Minimum direct gaps for a set of crystals that contain potassium

The table below lists the minimum direct gaps of 14 crystals that contain potassium, which we calculate with r2SCAN in VASP. We use crystal structures that were relaxed beforehand with PBE. We take the mean atomic mass directly from the formula rather than from the calculations.

| crystal | structure | mean atomic mass (u) | minimum direct gap (eV) |
|---|---|---|---|
| Rb3K3Ag2O2 | P-4m2 | 62.14 | 0.4 |
| KAgPdBr4 | Pmmm | 81.86 | 1.2 |
| K5NaTe3 | P-62m | 66.81 | 1.6 |
| KNbCu2Se4 | Ama2 | 71.87 | 1.6 |
| K5LiSe3 | P-62m | 48.82 | 1.8 |
| KScZr2O6 | P4/mmm | 36.25 | 2.3 |
| K3GaSe3 | P2_1/c | 60.56 | 2.7 |
| K2TaSbO6 | Fm-3m | 47.69 | 2.8 |
| KTi2BiO6 | Pmm2 | 43.98 | 3.5 |
| KNaNb2O6 | R3 | 34.39 | 4.4 |
| K2BrCl | P4/mmm | 48.39 | 4.9 |
| K4NaCl5 | R-3m | 35.66 | 5.6 |
| KNaCl2 | R-3m | 33.25 | 5.7 |
| KCl | CsCl type | 37.27 | 5.8 |

The minimum direct gap is largest for KCl, at 5.8 eV, and smallest for Rb3K3Ag2O2, at 0.4 eV. The table shows a general tendency for the minimum direct gap to decrease as the mean atomic mass increases, although not in every case.

An exception is K2BrCl: its mean atomic mass of 48.39 u is higher than that of KScZr2O6 (36.25 u), while its minimum direct gap of 4.9 eV is larger than that of KScZr2O6 (2.3 eV). The mean minimum direct gap is 5.5 eV among the 4 crystals that contain chlorine and 2.2 eV among the others. The mean atomic mass hardly separates K5LiSe3 (48.82 u) from K2BrCl (48.39 u), yet their minimum direct gap does: 1.8 eV against 4.9 eV.